### Computed defect formation energy, outward shift of the neighbours and maximum shift of a host atom for tin vacancies in crystals that contain oxygen

Listed here are 10 tin vacancies in crystals that contain oxygen together with their defect formation energy, outward shift of the neighbours and maximum shift of a host atom, which were computed with SevenNet-0 using SevenNet 0.13.0.

| crystal | crystal structure | defect | defect formation energy (eV) | mean outward shift of neighbours (Å) | max. shift of a host atom (Å) |
|---|---|---|---|---|---|
| K2SnO3 | Pnma | Sn vacancy, cell of 23 atoms | 7.827 | 0.562 | 1.83 |
| MgZnSn2O6 | R3 | Sn vacancy (site 1 of 2), cell of 39 atoms | 9.316 | 0.245 | 0.32 |
| SnO | – | Sn vacancy, sheet, cell of 35 atoms | -1.008 | 0.286 | 0.30 |
| HfSiSn2O8 | Immm | Sn vacancy, cell of 23 atoms | 10.125 | 0.120 | 0.29 |
| SrSnO3 | Imma | Sn vacancy, cell of 29 atoms | 9.926 | 0.082 | 0.29 |
| GeSnO4 | P2/c | Sn vacancy, cell of 23 atoms | 10.586 | 0.089 | 0.24 |
| GeSn3O8 | C2/m | Sn vacancy (site 2 of 2), cell of 35 atoms | 11.107 | 0.066 | 0.16 |
| SnO2 | I4_1/amd | Sn vacancy, cell of 29 atoms | 11.039 | 0.062 | 0.13 |
| SnSiO4 | I4_1/amd | Sn vacancy, cell of 35 atoms | 11.045 | 0.101 | 0.11 |
| HfSn3O8 | Pmmm | Sn vacancy (site 1 of 3), cell of 23 atoms | 11.621 | 0.076 | 0.10 |

The maximum shift of a host atom and the defect formation energy tend to move in opposite directions: where the maximum shift of a host atom is larger, the defect formation energy is mostly lower. The tendency does not hold for every pair. The Sn vacancy in K2SnO3 has the larger maximum shift of a host atom (1.83 Å against 0.30 Å for the Sn vacancy in SnO), yet its defect formation energy of 7.827 eV is higher than that of the Sn vacancy in SnO, at -1.008 eV. At one end of the range stands the Sn vacancy in HfSn3O8, whose defect formation energy of 11.621 eV is the highest in the table, and at the other end the Sn vacancy in SnO, with -1.008 eV. All defects considered here are neutral, with energies given for atoms exchanged with the pure elements.